For 15 crystals that contain sulfur, the mean nearest-neighbour distance and density were computed with rVV10, using the unnamed code. The results are given in the table. Keep in mind that the mean atomic mass is taken from the formula and is not an outcome of the calculations.

| crystal | structure | mean nearest-neighbour distance (Å) | mean atomic mass (u) | density (g/cm³) |
|---|---|---|---|---|
| MoSeS | R3m | 2.4832 | 69 | 5.8 |
| CoSBr | Pmmn | 2.3197 | 57 | 4.7 |
| ScGeSnSbSeS4 | P3m1 | 2.7277 | 63 | 4.4 |
| HfTiS4 | C2/m | 2.4809 | 59 | 4.6 |
| LiInS | Pma2 | 2.6264 | 51 | 3.9 |
| TiMoS4 | C2/m | 2.4408 | 45 | 4.0 |
| W2Se3S | P-3m1 | 2.5308 | 106 | 8.5 |
| H2C6S2I2O | P-1 | 1.4388 | 31 | 3.1 |
| ReMo3Te4S4 | P3m1 | 2.5817 | 93 | 7.0 |
| Ge4Sn2Pb2SeS7 | Cm | 2.5473 | 78 | 5.3 |
| SnS | zinc blende | 2.8239 | 75 | 3.6 |
| HfWTe2S2 | P3m1 | 2.6278 | 114 | 7.8 |
| Ti3ReTeS7 | P3m1 | 2.4785 | 57 | 4.7 |
| SiGe3S8 | I-42m | 2.2330 | 42 | 3.1 |
| TaSn2S6 | P-3m1 | 2.5761 | 68 | 5.0 |

Crystals with a larger mean nearest-neighbour distance mostly have a higher mean atomic mass as well, though this is a tendency and not a strict rule. The trend does not hold for ScGeSnSbSeS4 and W2Se3S. The mean nearest-neighbour distance is 2.7277 Å for ScGeSnSbSeS4 and 2.5308 Å for W2Se3S, while the mean atomic mass is 63 u and 106 u respectively, so the mean atomic mass of ScGeSnSbSeS4 is lower.

With mean nearest-neighbour distances of 2.6264 Å and 2.5817 Å, LiInS and ReMo3Te4S4 are hardly different in this respect. Their mean atomic masses, 51 u and 93 u, are clearly apart. The mean nearest-neighbour distance ranges from 1.4388 Å for H2C6S2I2O to 2.8239 Å for SnS.